Here we have 8 crystals of space group P4/mmm that contain nitrogen. Their volume per atom, density and formation energy were computed with PET-OMat-S, using UPET 0.3.1. The mean atomic mass column is not a result of the calculations but follows from the formula.

| crystal | volume per atom (Å³) | density (g/cm³) | formation energy (eV/atom) | mean atomic mass (u) |
|---|---|---|---|---|
| LaYN2 | 16.810 | 6.318 | −1.50 | 63.96 |
| TiNbN2 | 10.408 | 6.732 | −1.33 | 42.20 |
| ZrTiN2 | 11.024 | 6.293 | −1.73 | 41.78 |
| ZrNb2N3 | 11.435 | 7.722 | −1.22 | 53.18 |
| TiTaN2 | 10.258 | 10.394 | −1.38 | 64.21 |
| TiVN2 | 9.216 | 5.713 | −1.39 | 31.71 |
| Cu4BN2Cl | 12.321 | 5.534 | 0.12 | 41.06 |
| Nb2CN | 11.249 | 7.818 | −0.73 | 52.96 |

- There is a clear tendency in the table for a higher mean atomic mass to come with a higher density.
- The tendency does not hold for LaYN2 compared with Nb2CN. Although the mean atomic mass of LaYN2 is higher, at 63.96 u against 52.96 u, its density of 6.318 g/cm³ is lower than the 7.818 g/cm³ of Nb2CN.
- LaYN2 has heavier atoms than Nb2CN, yet it is less dense. That is because its atoms take up more room: 16.810 Å³ per atom compared with 11.249 Å³.
- Here the density increases step by step as one element moves down its group: TiVN2 5.713 g/cm³, TiNbN2 6.732 g/cm³, TiTaN2 10.394 g/cm³.
- The density runs from 5.534 g/cm³ for Cu4BN2Cl up to 10.394 g/cm³ for TiTaN2.
- LaYN2 and TiTaN2 have nearly the same mean atomic mass (63.96 u and 64.21 u), but clearly different densities: 6.318 g/cm³ against 10.394 g/cm³.